Calculated values of density and mean nearest-neighbour distance across crystals that contain phosphorus

We compute the density and mean nearest-neighbour distance of 9 crystals that contain phosphorus with AM05, using SIESTA, and collect the results in the table below. The mean atomic mass does not come from the calculations but follows directly from the formula.

```
crystal           mean atomic mass (u)  density (g/cm³)  mean nearest-neighbour distance (Å)
Mn2P2O7 (C2/m)                   25.80             3.77                               1.6514
Mg2PBr (P-6m2)                   39.87             2.65                               2.6745
AlInP2 (P-4m2)                   50.94             3.65                               2.4506
K4HgP2 (R-3m)                    59.85             2.83                               2.9039
CaPd2P2 (Fmmm)                   62.97             6.40                               2.4713
Ga2SbP (P3m1)                    73.05             4.91                               2.4537
TaPO (P2_1/c)                    75.97             9.05                               2.1751
LaPd2P2 (I4/mmm)                 82.74             8.00                               2.5282
GaPd5P (P4/mmm)                  90.40            10.39                               2.4933
```

The table spans density values between 2.65 g/cm³, for Mg2PBr, and 10.39 g/cm³, for GaPd5P. A higher mean atomic mass mostly goes with a higher density in this set. The trend does not hold for K4HgP2 and Mn2P2O7. Although the mean atomic mass of K4HgP2 is higher (59.85 u against 25.80 u), its density is lower (2.83 g/cm³ against 3.77 g/cm³). The volume per atom of K4HgP2 is 35.14 Å³, compared with 11.37 Å³ for Mn2P2O7. This larger volume outweighs the heavier atoms of K4HgP2 and makes it less dense than Mn2P2O7, as density equals mean atomic mass over volume per atom. For the 3 entries that contain palladium, the average density comes to 8.26 g/cm³, while the remaining entries average 4.48 g/cm³.